**Calculated effective hole mass, longitudinal speed of sound and Debye temperature of crystals of space group P4/mmm**

The table below lists the effective hole mass, longitudinal speed of sound and Debye temperature of 10 crystals of space group P4/mmm, as calculated with PBEsol in VASP.

| crystal | hole mass (mₑ) | longitudinal speed of sound (km/s) | elastic Debye temperature (K) |
|---|---|---|---|
| CsPbBr2Cl | 0.148 | 2.76 | 139 |
| Sc2AlGaN4 | 0.252 | 9.33 | 861 |
| CaMgSe2 | 0.312 | 5.16 | 353 |
| TaAlPb2O6 | 0.457 | 5.87 | 482 |
| Li5GaTeN2 | 0.576 | 4.76 | 359 |
| Sr2SiGeO6 | 0.899 | 8.08 | 736 |
| CsMg4As2P | 1.040 | 4.15 | 279 |
| Ba2ZrPbO6 | 1.134 | 5.84 | 447 |
| Ba2ZrSnO6 | 1.176 | 6.53 | 514 |
| K2BrCl | 1.359 | 3.43 | 198 |

Crystals with a higher Debye temperature are generally found to have a higher longitudinal speed of sound as well, although the trend is not followed in every case. If Li5GaTeN2 is compared with CaMgSe2, the tendency is seen to be reversed. The Debye temperature of Li5GaTeN2 (359 K) is higher than that of CaMgSe2 (353 K), whereas its longitudinal speed of sound (4.76 km/s) is lower than that of CaMgSe2 (5.16 km/s). The Debye temperature ranges from 139 K for CsPbBr2Cl to 861 K for Sc2AlGaN4.